# Table: elastic constant C44, transverse speed of sound and volume per atom for crystals of space group P4/mmm

Here are the calculated elastic constant C44, transverse speed of sound and volume per atom for 12 crystals of space group P4/mmm, obtained with MACE-MPA-0 in MACE.

```
crystal	C44 (GPa)	transverse speed of sound (km/s)	volume per atom (Å³)
Cd2AgCCl	14	1.858	19.275
CsNb2BiO7	19	2.431	16.317
BaPbSO2	17	2.031	20.470
LaNbC2	96	3.570	14.895
KNaH2	14	3.161	18.702
CoPtSn4	24	1.800	21.596
ZrHfN2	100	3.466	11.940
AlCuPt6	108	2.071	14.899
NiW	145	2.463	13.406
Al2Co6C	107	3.492	10.735
CaHfAl2O6	121	4.372	9.979
NaLaRu2O6	41	2.784	12.497
```

For the 3 crystals that contain aluminium, the elastic constant C44 averages 112 GPa. The remaining crystals average 52 GPa. The elastic constant C44 and the volume per atom mostly run opposite: where the elastic constant C44 is higher, the volume per atom tends to be smaller. An exception is CoPtSn4: its elastic constant C44 is higher than that of KNaH2 (24 GPa against 14 GPa), yet its volume per atom is larger (21.596 Å³ against 18.702 Å³).

The calculations do not establish that all of these crystals can be made. A few of them exist only on paper.